### Point defects in crystals that contain titanium: maximum atomic spin moment and maximum gap near the Fermi level

This table gives 10 point defects in crystals that contain titanium and their maximum atomic spin moment and maximum gap near the Fermi level. All values come from PBEsol calculations run in VASP.

| crystal | crystal structure | defect | max. spin moment of an atom (μB) | max. gap near the Fermi level (eV) |
|---|---|---|---|---|
| La2Ti2O7 | Cmc2_1 | Ga-doped, cell of 44 atoms | 0.303 | 2.657 |
| BaTiO3 | R3m | Ba vacancy, cell of 34 atoms | 0.108 | 2.281 |
| TiO2 | Pbcn | 25% Ga | 0.303 | 2.172 |
| HfTi3O8 | C222 | V-doped, cell of 36 atoms | 0.896 | 2.099 |
| TiGeO3 | – | Bi-doped, sheet, cell of 30 atoms | 0.125 | 1.627 |
| SrLiTiH6 | F-43m | Pt-doped, cell of 36 atoms | 0.957 | 1.594 |
| BaCaTi2O6 | Amm2 | N-doped, cell of 30 atoms | 0.427 | 1.326 |
| SrTiO3 | P4/mmm | 16.7% V, +1.5% biaxial strain in the (001) plane | 0.701 | 1.246 |
| BaSrTi2O6 | I4mm | 8.33% N | 0.476 | 0.899 |
| TiMnO3 | R3c | Mg-doped, cell of 40 atoms | 4.193 | 0.818 |

The smallest maximum atomic spin moment is found for the Ba vacancy in BaTiO3, with 0.108 μB. The largest is found for Mg-doped TiMnO3, with 4.193 μB. The maximum atomic spin moment and the maximum gap near the Fermi level tend to move in opposite directions. A larger maximum atomic spin moment usually goes with a smaller maximum gap near the Fermi level. The tendency does not hold for V-doped HfTi3O8 and N-doped BaCaTi2O6. The maximum atomic spin moment of V-doped HfTi3O8 is larger: 0.896 μB against 0.427 μB. But its maximum gap near the Fermi level is larger: 2.099 eV against 1.326 eV.